**Table of band gap and Poisson's ratio for crystals of three elements**

Below are the band gap and Poisson's ratio of 12 crystals of three elements. These were computed, not measured. We used PBE as run in SIESTA.

```
crystal         structure  band gap (eV)  Poisson's ratio
LiRuN              P6_3mc            0.2             0.35
AlAgTe2             I-42d            1.2             0.35
LaZrHf2              Pmm2            0.0             0.31
TiMoN              P2_1/c            0.0             0.31
GeSn3O8              Cmmm            0.0             0.30
Li2NiH4            I4/mmm            0.3             0.30
Zr3GeO8              Cmmm            2.0             0.29
CaCuO2             P4/mmm            0.0             0.27
Al6P5N               P31m            1.5             0.26
ZrHfN2             P4/mmm            0.0             0.25
KTaO3    cubic perovskite            2.0             0.23
HfNbC2             P4/mmm            0.0             0.20
```

Among the crystals that contain hafnium, 3 in all, the Poisson's ratio averaged 0.25. The remaining crystals averaged 0.30. In these crystals, the Poisson's ratio did not follow the band gap in any clear way.